For 9 crystals of 5 elements, the effective hole mass and minimum direct gap were calculated with PBEsol, using VASP. The table collects the results. These results say nothing about whether each crystal can be made, and some of the crystals exist only on paper.

| crystal | hole mass (mₑ) | minimum direct gap (eV) |
|---|---|---|
| Mg4Si2GeSnO12 (P1) | 4.180 | 2.9 |
| LaScAlBiO6 (R3) | 2.169 | 2.7 |
| Li4Ti2SiGeO10 (P-4m2) | 1.512 | 3.8 |
| BaSrHfSnO6 (P4/nmm) | 1.239 | 2.5 |
| LaTaSiGeO8 (I-4m2) | 1.195 | 3.2 |
| KLaTaBiO6 (P4mm) | 0.777 | 1.5 |
| KLiTaNbSe6 (R3) | 0.696 | 0.5 |
| Mg5HgTe2Se3S (Cm) | 0.451 | 1.3 |
| Mg2BeCd2HgTe6 (Pm) | 0.229 | 1.1 |

Mg4Si2GeSnO12 has the largest effective hole mass in the table, 4.180 mₑ, and Mg2BeCd2HgTe6 has the smallest, at 0.229 mₑ. In general, the effective hole mass is larger where the minimum direct gap is larger, though not in every case. The tendency does not hold for Li4Ti2SiGeO10 and Mg4Si2GeSnO12. The minimum direct gap of Li4Ti2SiGeO10 is larger (3.8 eV against 2.9 eV), but its effective hole mass is smaller (1.512 mₑ against 4.180 mₑ). For the effective hole mass, the mean is 1.845 mₑ over the 6 crystals that contain oxygen and 0.459 mₑ over all others.